## Computed values of net spin moment per atom and formation energy for crystals that contain platinum

For 14 crystals that contain platinum, the net spin moment per atom and formation energy given below were calculated with PBE, using GPAW.

```
crystal,structure,net moment per atom (μB),formation energy (eV/atom)
NiCu2Pt,Cmmm,0.079,-0.020
Al6Co3AgPt2,P-3m1,0.116,-0.547
ZnNi2Pt3,C2/m,0.295,-0.228
Co4Cu5Pt3,Pmm2,0.634,0.053
Co4Ni2Cu5Pt,Pmm2,0.671,0.071
MnNi5Pt6,P4/mmm,0.792,-0.114
MnFeNiPdPt4,Amm2,1.169,-0.243
FeCo5Pt6,Cmmm,1.223,-0.102
Fe2NiPt,P3m1,1.614,0.019
Fe3Pd2Pt,P4/mmm,1.646,-0.116
Fe5Pt2Ru,Cmmm,1.665,-0.015
Fe2Co2NiPt,Amm2,1.687,-0.033
Fe3Pt,Cu3Au type,2.136,-0.065
Fe6CoPt,P4/mmm,2.300,-0.058
```

The net spin moment per atom is largest for Fe6CoPt, at 2.300 μB, and smallest for NiCu2Pt, at 0.079 μB. In this table the net spin moment per atom and the formation energy show no clear relation. Averaged over the 8 crystals that contain iron, the net spin moment per atom is 1.680 μB. Over the other crystals it is 0.431 μB.